**Elastic constant C44 and transverse speed of sound for a set of crystals that contain magnesium**

This table holds 12 crystals that contain magnesium. The elastic constant C44 and transverse speed of sound shown for each were calculated with PBEsol in VASP 6.6.1.

```
crystal      structure  C44 (GPa)  transverse speed of sound (km/s)
MgCd3       Cu3Au type       9.65                               1.3
MgHgS2            P3m1      13.70                               1.8
MgMn3Te4         P-43m      14.51                               1.5
MgZn2Te3          P3m1      14.68                               1.9
K2MgH4          I4/mmm      14.87                               3.3
Mg3Cd3SeS5        P3m1      14.91                               2.2
MgHg2Te3         I-4m2      17.48                               1.4
Mg2Zn2SeS3        P3m1      17.61                               2.6
Mg2GaAgSe4       I-42m      21.87                               1.9
Mg3Al       Cu3Au type      28.21                               3.5
LaMg         CsCl type      39.20                               2.2
Mg4ZnO5         I4/mmm     129.77                               5.2
```

The highest elastic constant C44 in the table belongs to Mg4ZnO5 (129.77 GPa), the lowest to MgCd3 (9.65 GPa). On the whole, elastic constant C44 rises with transverse speed of sound in this table, though not in every case. There are exceptions, such as K2MgH4 and Mg2GaAgSe4: K2MgH4 has the higher transverse speed of sound (3.3 km/s against 1.9 km/s), yet its elastic constant C44 is lower (14.87 GPa against 21.87 GPa). The same happens with MgZn2Te3 and MgHg2Te3. Although the transverse speed of sound of MgZn2Te3 is higher than that of MgHg2Te3 (1.9 km/s and 1.4 km/s), the elastic constant C44 of MgZn2Te3 is lower: 14.68 GPa compared with 17.48 GPa.